All 11 films that contain arsenic in the table were calculated in GPAW with PBEsol, and the ionisation energy, mean nearest-neighbour distance and minimum direct gap given are the resulting values.

```
crystal           crystal structure                   film  ionisation energy (eV)  mean nearest-neighbour distance (Å)  minimum direct gap (eV)
Na3AsS4(001)                  I-43m                  7.0 Å                   6.179                                 2.42                    2.134
Al3AsP2(11-20)                 P3m1                  7.8 Å                   5.624                                 2.36                    1.365
Cd2AsBr(11-20)                 P3m1                  4.4 Å                   5.592                                 2.55                    2.185
Al2GaAs3(100)                  Imm2                  4.0 Å                   5.527                                 2.40                    1.887
Al6As5P(010)                     Cm                  6.0 Å                   5.452                                 2.42                    0.334
InBAsP(11-20)                  P3m1                  3.7 Å                   5.391                                 2.06                    1.063
GaInAs2(11-20)                  R3m                  4.2 Å                   5.209                                 2.46                    1.719
In3AsP2(100)                  I-4m2                  8.4 Å                   5.087                                 2.54                    1.080
In2AsN(110)                       –  9 Å, N at the surface                   4.875                                 2.29                    0.169
Ga2In2SbAs3(010)                 Cm                 10.6 Å                   4.786                                 2.53                    0.664
CaYAsS(110)                  P4/mmm                  5.7 Å                   4.160                                 2.80                    0.687
```

Of all the entries, Na3AsS4(001) comes out with the highest ionisation energy (6.179 eV) and CaYAsS(110) with the lowest ionisation energy (4.160 eV). Broadly speaking, crystals whose minimum direct gap is larger mostly have a higher ionisation energy too. Comparing In3AsP2(100) and Al6As5P(010) shows an exception. The minimum direct gap is larger for In3AsP2(100) (1.080 eV) than for Al6As5P(010) (0.334 eV). The ionisation energy, however, is lower for In3AsP2(100) (5.087 eV) than for Al6As5P(010) (5.452 eV).